### Calculated outward shift of the neighbours and maximum shift of a host atom for cadmium vacancies

In this section we look at 19 cadmium vacancies, whose outward shift of the neighbours and maximum shift of a host atom were calculated with Stillinger-Weber in LAMMPS and are given in the table below.

```
crystal      crystal structure                                               defect  mean outward shift of neighbours (Å)  max. shift of a host atom (Å)
Cd3HgTe3S                 P3m1  Cd vacancy (next to 3 S and 1 Te), cell of 31 atoms                                  0.11                           0.16
Cd2SeS                      Pm           Cd vacancy (site 2 of 8), cell of 31 atoms                                  0.03                           0.04
Cd5Se2S3                   R3m           Cd vacancy (site 5 of 5), cell of 29 atoms                                  0.02                           0.04
Cd5HgSeS5                 P3m1           Cd vacancy (site 1 of 5), cell of 35 atoms                                  0.02                           0.02
Cd2HgS3                   P3m1           Cd vacancy (site 2 of 2), cell of 23 atoms                                  0.00                           0.00
CdS                     P6_3mc           Cd vacancy (site 1 of 2), cell of 31 atoms                                  0.00                           0.00
ZnCd5Hg2Se8                 Cm           Cd vacancy (site 2 of 5), cell of 31 atoms                                  0.00                           0.03
Cd3SeS2                     Cm           Cd vacancy (site 5 of 6), cell of 35 atoms                                  0.00                           0.05
Cd4Hg2Se3S3                 Cm           Cd vacancy (site 4 of 4), cell of 23 atoms                                 -0.02                           0.04
Zn2Cd2SeS3                P3m1           Cd vacancy (site 1 of 2), cell of 31 atoms                                 -0.02                           0.05
Zn2Cd3Se2S3                R3m           Cd vacancy (site 1 of 3), cell of 29 atoms                                 -0.03                           0.03
ZnCd5Se2S4                  Cm           Cd vacancy (site 4 of 5), cell of 23 atoms                                 -0.03                           0.06
Cd2HgSeS2                 P3m1  Cd vacancy (next to 1 S and 3 Se), cell of 23 atoms                                 -0.03                           0.05
Zn2CdS3                   P3m1                         Cd vacancy, cell of 23 atoms                                 -0.25                           0.39
Zn2Cd4Se3S3               P3m1           Cd vacancy (site 3 of 4), cell of 35 atoms                                 -0.29                           0.43
CdHgSeS                    R3m                         Cd vacancy, cell of 27 atoms                                 -0.33                           0.48
Zn3Cd3Se2S4               P3m1           Cd vacancy (site 3 of 3), cell of 35 atoms                                 -0.34                           0.44
Zn2CdSeS2                I-4m2                         Cd vacancy, cell of 29 atoms                                 -0.46                           0.46
Zn2Cd5Se6S                 R3m           Cd vacancy (site 5 of 5), cell of 41 atoms                                 -0.50                           0.54
```

The outward shift of the neighbours is largest for the Cd vacancy in Cd3HgTe3S, where it reaches 0.11 Å, and smallest for the Cd vacancy in Zn2Cd5Se6S, where it comes to -0.50 Å. The table suggests that the outward shift of the neighbours generally runs against the maximum shift of a host atom: crystals whose maximum shift of a host atom is larger mostly have an outward shift of the neighbours that is smaller. The Cd vacancy in Cd3HgTe3S is one case that doesn't fit. Its maximum shift of a host atom of 0.16 Å is larger than the 0.03 Å of the Cd vacancy in Zn2Cd3Se2S3. Its outward shift of the neighbours of 0.11 Å is larger than the -0.03 Å of the Cd vacancy in Zn2Cd3Se2S3. For the 9 crystals that contain zinc, the mean outward shift of the neighbours is -0.21 Å, and for all the others it is -0.02 Å.